# Elastic constant C12, Debye temperature and Young's modulus of crystals of space group Pm-3m

The table lists 10 crystals of space group Pm-3m. For each crystal it gives the elastic constant C12, Debye temperature and Young's modulus. All values were calculated with CHGNet 0.3.0 in the chgnet package.

```
crystal  C12 (GPa)  elastic Debye temperature (K)  Young's modulus (GPa)
HfRh3B       177.6                            261                 115.35
LaRh3B       125.5                            191                  55.38
CeRh3B       172.1                            209                  67.67
Se            68.0                            170                  34.09
Sr3BiP        11.3                            135                  21.98
NdRh3B       113.4                            222                  75.57
Ca3PbO        52.0                            232                  51.83
Sr3BiAs        6.7                            145                  26.81
Mg3CuO4      111.2                            610                 171.39
Sr3BiN        25.9                            127                  20.85
```

Crystals with a higher elastic constant C12 mostly have a higher Young's modulus as well. This is a tendency, not a strict rule. CeRh3B and Mg3CuO4 go against this tendency. CeRh3B has the higher elastic constant C12, 172.1 GPa against 111.2 GPa. Yet its Young's modulus is lower, 67.67 GPa against 171.39 GPa.

The elastic constant C12 ranges from 6.7 GPa to 177.6 GPa. The low end is Sr3BiAs. The high end is HfRh3B. Only one element differs along Sr3BiN 25.9 GPa, Sr3BiP 11.3 GPa, Sr3BiAs 6.7 GPa. It moves down the periodic table within its group. The elastic constant C12 goes down each time.